Table of formation energy, bulk modulus and Young's modulus for crystals that contain silicon

For 10 crystals that contain silicon, we calculated the formation energy, bulk modulus and Young's modulus with PET-OMat-S, using UPET 0.3.1, and gathered the results in the table.

```json
[
  {"crystal": "TiCo6Si6", "structure": "P6/mmm", "formation energy (eV/atom)": -0.57, "bulk modulus (GPa)": 204, "Young's modulus (GPa)": 321.34},
  {"crystal": "Si14GeC", "structure": "P-4m2", "formation energy (eV/atom)": 0.07, "bulk modulus (GPa)": 91, "Young's modulus (GPa)": 150.74},
  {"crystal": "TiWSi4", "structure": "Amm2", "formation energy (eV/atom)": -0.25, "bulk modulus (GPa)": 151, "Young's modulus (GPa)": 181.77},
  {"crystal": "Ti2CoSi", "structure": "F-43m", "formation energy (eV/atom)": -0.37, "bulk modulus (GPa)": 154, "Young's modulus (GPa)": 124.00},
  {"crystal": "Ni3PdSi2Sn2", "structure": "Pm", "formation energy (eV/atom)": -0.36, "bulk modulus (GPa)": 118, "Young's modulus (GPa)": 105.54},
  {"crystal": "HfPtRuSi2", "structure": "I-4m2", "formation energy (eV/atom)": -0.78, "bulk modulus (GPa)": 197, "Young's modulus (GPa)": 220.09},
  {"crystal": "Co3W3Si2GeSn", "structure": "Pm", "formation energy (eV/atom)": 0.01, "bulk modulus (GPa)": 184, "Young's modulus (GPa)": 141.40},
  {"crystal": "CoPtSi2", "structure": "P4mm", "formation energy (eV/atom)": -0.49, "bulk modulus (GPa)": 191, "Young's modulus (GPa)": 181.62},
  {"crystal": "Mg6SiGeSn", "structure": "Imm2", "formation energy (eV/atom)": -0.19, "bulk modulus (GPa)": 42, "Young's modulus (GPa)": 77.85},
  {"crystal": "Co4Si3Ge", "structure": "Pm", "formation energy (eV/atom)": -0.42, "bulk modulus (GPa)": 175, "Young's modulus (GPa)": 219.86}
]
```

Look down the table and a trend appears: crystals whose formation energy is higher usually have a bulk modulus that is lower. Not every crystal fits. Co3W3Si2GeSn has a formation energy of 0.01 eV/atom and Ni3PdSi2Sn2 one of −0.36 eV/atom, so the formation energy of Co3W3Si2GeSn is higher. Yet the bulk modulus of Co3W3Si2GeSn is higher: 184 GPa against 118 GPa. Split the table in two. The 4 crystals that contain germanium average −0.13 eV/atom in formation energy, the others −0.47 eV/atom. Si14GeC has the highest formation energy in the table, at 0.07 eV/atom, and HfPtRuSi2 the lowest, at −0.78 eV/atom.